Young's modulus, formation energy and Poisson's ratio of crystals that contain tantalum

We list 16 crystals that contain tantalum in the table below. Each row shows the Young's modulus, formation energy and Poisson's ratio of one crystal. These values were computed with PBEsol in the unnamed plane-wave code.

| crystal | structure | Young's modulus (GPa) | formation energy (eV/atom) | Poisson's ratio |
|---|---|---|---|---|
| TiTa2VC4 | P4/mmm | 558.7 | −0.709 | 0.21 |
| Ta6C2N | P312 | 389.2 | −0.782 | 0.28 |
| TaCo3 | Cu3Au type | 383.5 | −0.276 | 0.27 |
| Ta2Al3C4 | P6_3/mmc | 378.2 | −0.298 | 0.22 |
| TaAlIr2 | P4/mmm | 366.5 | −0.816 | 0.28 |
| TaSi2 | P6_422 | 363.2 | −0.583 | 0.19 |
| TaMoN2 | P-6 | 334.8 | −0.896 | 0.33 |
| TaWMo2 | F-43m | 314.7 | −0.096 | 0.31 |
| Ta2IrW | Heusler | 305.3 | −0.299 | 0.32 |
| Ta3NbSi2 | Fmm2 | 293.4 | −0.611 | 0.28 |
| TaAgPt3 | Cm | 249.1 | −0.434 | 0.33 |
| Ta3AgPtW3 | Pmmm | 207.3 | 0.053 | 0.36 |
| Ti2TaAl5 | P4/mmm | 203.0 | −0.362 | 0.23 |
| LiTa2CuO6 | R-3 | 196.9 | −2.404 | 0.33 |
| Sr2TiTaNi2As4 | C222 | 80.3 | −0.778 | 0.32 |
| BaTaS3 | P6_3/mmc | 40.8 | −1.581 | 0.38 |

The formation energy ranges from −2.404 eV/atom for LiTa2CuO6 to 0.053 eV/atom for Ta3AgPtW3. No clear link between the formation energy and the Poisson's ratio appears in this table. 3 crystals in the table contain tungsten. Their mean formation energy is −0.114 eV/atom. The mean for the other crystals is −0.810 eV/atom. Compare Ta2Al3C4 with Ta2IrW. Their formation energy is close, at −0.298 eV/atom and −0.299 eV/atom. Their Poisson's ratio is clearly different, at 0.22 and 0.32.